## Table of minimum optical phonon frequency and volume per atom for crystals of space group P2_13

For 12 crystals of space group P2_13, the minimum optical phonon frequency and volume per atom were calculated with PET-MAD-S 1.6 using UPET, and the results are collected in the table below.

| crystal | min. optical phonon at Γ (cm⁻¹) | volume per atom (Å³) |
|---|---|---|
| AlCo | 167.6 | 11.780 |
| CoGe | 138.2 | 11.921 |
| RuSi | 137.8 | 13.117 |
| IrSi | 114.2 | 13.336 |
| HfSO | 107.3 | 15.227 |
| SnSO | 103.5 | 15.659 |
| OsGe | 102.6 | 14.825 |
| RuGe | 102.1 | 14.441 |
| PtSi | 49.0 | 14.945 |
| BaPtSn | 42.8 | 30.517 |
| BaPtPb | 29.4 | 32.442 |
| CaPt | −26.0 | 21.723 |

The largest volume per atom in the table belongs to BaPtPb, at 32.442 Å³, and the smallest to AlCo, at 11.780 Å³. Crystals with a higher minimum optical phonon frequency generally have a smaller volume per atom, although the trend is not without exceptions. HfSO and RuGe go against this tendency. HfSO has the higher minimum optical phonon frequency (107.3 cm⁻¹ against 102.1 cm⁻¹), yet its volume per atom is larger (15.227 Å³ against 14.441 Å³). A second departure from the trend is found for SnSO and PtSi. Although the minimum optical phonon frequency of SnSO is higher (103.5 cm⁻¹ compared with 49.0 cm⁻¹), its volume per atom is larger, at 15.659 Å³ against 14.945 Å³ for PtSi. The 4 crystals that contain platinum have a mean volume per atom of 24.907 Å³, compared with 13.788 Å³ for the rest. A negative value in the table denotes an imaginary frequency, which indicates that the structure is not stable in this form.